### Gallium-doped crystals and their calculated substitution energy and gap between filled and empty levels

This table reports calculated substitution energy and gap between filled and empty levels for 8 gallium-doped crystals. The calculations were made with r2SCAN+D4 in the unnamed plane-wave code.

```json
[
  {"crystal": "ZnInAsSe", "crystal structure": "R3m", "defect": "Ga-doped, cell of 28 atoms", "substitution energy (eV)": 1.26, "gap between filled and empty levels (eV)": 0.00},
  {"crystal": "HgZnTe2", "crystal structure": "R3m", "defect": "Ga-doped, cell of 28 atoms", "substitution energy (eV)": 1.13, "gap between filled and empty levels (eV)": 0.00},
  {"crystal": "InCuSiSe4", "crystal structure": "I-4", "defect": "Ga-doped, cell of 35 atoms", "substitution energy (eV)": 0.22, "gap between filled and empty levels (eV)": 0.00},
  {"crystal": "ZnBeTe2", "crystal structure": "I-42d", "defect": "Ga-doped, cell of 32 atoms", "substitution energy (eV)": 1.38, "gap between filled and empty levels (eV)": 0.00},
  {"crystal": "ZnCN2", "crystal structure": "I-42d", "defect": "Ga-doped, cell of 48 atoms", "substitution energy (eV)": 1.74, "gap between filled and empty levels (eV)": 0.94},
  {"crystal": "AlAgO2", "crystal structure": "R-3m", "defect": "Ga-doped, cell of 28 atoms", "substitution energy (eV)": 3.11, "gap between filled and empty levels (eV)": 1.80},
  {"crystal": "AlInP2", "crystal structure": "P-4m2", "defect": "Ga-doped, cell of 32 atoms", "substitution energy (eV)": 0.50, "gap between filled and empty levels (eV)": 1.90},
  {"crystal": "BaIn2O4", "crystal structure": "P2_1/m", "defect": "Ga-doped, cell of 28 atoms", "substitution energy (eV)": -0.04, "gap between filled and empty levels (eV)": 2.81}
]
```

In this table, the substitution energy and the gap between filled and empty levels show no clear relation to each other. Taking the 4 crystals that contain zinc as a group, I obtain a mean gap between filled and empty levels of 0.23 eV, against 1.63 eV for all other entries.